The following table gives the longitudinal speed of sound, Debye temperature and lattice parameter a for 6 crystals of space group P2/m that contain sulfur. Every entry is the result of a PBEsol calculation performed with the unnamed plane-wave code.

| crystal | longitudinal speed of sound (km/s) | elastic Debye temperature (K) | a (Å) |
|---|---|---|---|
| Pb4Te2SeS | 3.275 | 198.44 | 7.613 |
| Pb2SeS | 3.496 | 217.68 | 7.349 |
| Cd4Te2SeS | 3.759 | 223.38 | 7.022 |
| Sn4Te2SeS | 3.864 | 242.35 | 7.399 |
| Zn4Te2SeS | 4.241 | 274.14 | 6.547 |
| Ge4Te2SeS | 4.563 | 323.96 | 6.931 |

- No crystal in the table exceeds Ge4Te2SeS in longitudinal speed of sound (4.563 km/s), and none falls below Pb4Te2SeS (3.275 km/s).
- The ranking by longitudinal speed of sound coincides fully with the ranking by Debye temperature.
- Along Ge4Te2SeS 4.563 km/s, Sn4Te2SeS 3.864 km/s, Pb4Te2SeS 3.275 km/s, with one element replaced by the next one down its group each time, the longitudinal speed of sound decreases without interruption.